Here are 12 films that contain nitrogen, each with its electron affinity, ionisation energy and band gap as calculated by HSE06. The calculations were run in the unnamed plane-wave code. The atomic positions and cell shapes come from an earlier relaxation with PBEsol, a different method from the one used for the values themselves.

```
crystal           crystal structure                     film  electron affinity (eV)  ionisation energy (eV)  band gap (eV)
Sc2InN3(10-10)                P-3m1                   14.0 Å                     3.2                    4.01          0.830
B2PN(11-20)                    P3m1                   10.1 Å                     3.7                    4.93          1.246
YSc2N3(110)                  I4/mmm                    6.9 Å                     2.5                    3.66          1.114
Sc3GaIn2N6(010)                C2/m                   14.4 Å                     2.8                    4.50          1.658
Sc2GaInN4(010)               P2_1/m                    7.9 Å                     2.8                    4.45          1.623
ZnCd3Ge4N8(010)                   –  14 Å, Zn at the surface                     4.6                    6.84          2.245
ScAl2InN4(11-20)               P3m1                    5.0 Å                     3.1                    5.31          2.235
TiSiN2O(010)                     Cc                    5.8 Å                     2.8                    5.97          3.145
GaIn3AsN3(11-20)               P3m1                    7.1 Å                     4.4                    4.60          0.206
MgCd3Ge4N8(010)                   –  14 Å, Mg at the surface                     3.9                    6.25          2.319
Y2ScGaN4(11-20)                 R3m                    8.2 Å                     1.9                    3.54          1.600
CdGeN2(010)                       –  14 Å, Cd at the surface                     4.3                    6.47          2.185
```

There is a general tendency in the table for a larger electron affinity to go along with a higher ionisation energy. The tendency does not hold everywhere. Compared with TiSiN2O(010), Sc2InN3(10-10) has a larger electron affinity (3.2 eV against 2.8 eV) but a lower ionisation energy (4.01 eV against 5.97 eV). If we separate the 3 crystals that contain cadmium from the rest, the mean ionisation energy comes to 6.52 eV for that group and 4.55 eV for the others.